For 6 crystals that contain tin, the maximum atomic spin moments are given in the following table. The values were obtained from calculations with rev-vdW-DF2 in VASP. For the relaxation of the crystal structures, which was done before these calculations, PBEsol had been used. It should be kept in mind that the mean atomic mass follows from the formula and is not a result of the calculations.

| crystal | mean atomic mass (u) | max. spin moment of an atom (μB) |
|---|---|---|
| Co5CuSn2 (Pmm2) | 74.45 | 1.1 |
| NbNi4Sn (F-43m) | 74.40 | 0.2 |
| Mn2CuSn (Ama2) | 73.03 | 2.5 |
| Fe3Sn (Fm-3m) | 71.56 | 2.5 |
| CdCoSn2O6 (R3) | 50.48 | 2.6 |
| CoSnO3 (R-3) | 45.13 | 2.6 |

In general, the mean atomic mass tends to be lower where the maximum atomic spin moment is larger. This is a tendency, not a strict rule. Not all crystals follow the trend, as Co5CuSn2 and NbNi4Sn show. The maximum atomic spin moment is larger for Co5CuSn2 (1.1 μB versus 0.2 μB), but the mean atomic mass of Co5CuSn2, 74.45 u, is higher than that of NbNi4Sn, 74.40 u.